In the table, calculated values of the mean nearest-neighbour distance, bulk modulus and Young's modulus are given for 11 elemental crystals. The calculations were performed with GPAW at the RPBE level.

\begin{tabular}{lrrr}
\hline
crystal & mean nearest-neighbour distance (Å) & bulk modulus (GPa) & Young's modulus (GPa) \\
\hline
Ag (fcc) & 2.9749 & 74.4 & 63.58 \\
Al (fcc) & 2.8754 & 76.4 & 82.57 \\
Pt (fcc) & 2.8215 & 228.1 & 141.66 \\
W (bcc) & 2.7668 & 294.9 & 375.82 \\
Ir (fcc) & 2.7447 & 333.9 & 530.89 \\
Ru (fcc) & 2.7048 & 288.6 & 450.43 \\
V (bcc) & 2.6226 & 171.4 & 109.26 \\
Cu (fcc) & 2.6059 & 121.5 & 120.75 \\
Ni (fcc) & 2.5053 & 182.6 & 232.09 \\
Fe (bcc) & 2.4843 & 168.1 & 186.01 \\
Si (diamond) & 2.3845 & 84.8 & 149.37 \\
\hline
\end{tabular}

The highest Young's modulus in the table is found for Ir (530.89 GPa), and the lowest for Ag (63.58 GPa). A higher bulk modulus is, in most cases, accompanied by a higher Young's modulus. A departure from this tendency is seen for V and Si. Although the bulk modulus of V (171.4 GPa) is higher than that of Si (84.8 GPa), its Young's modulus is lower, at 109.26 GPa against 149.37 GPa.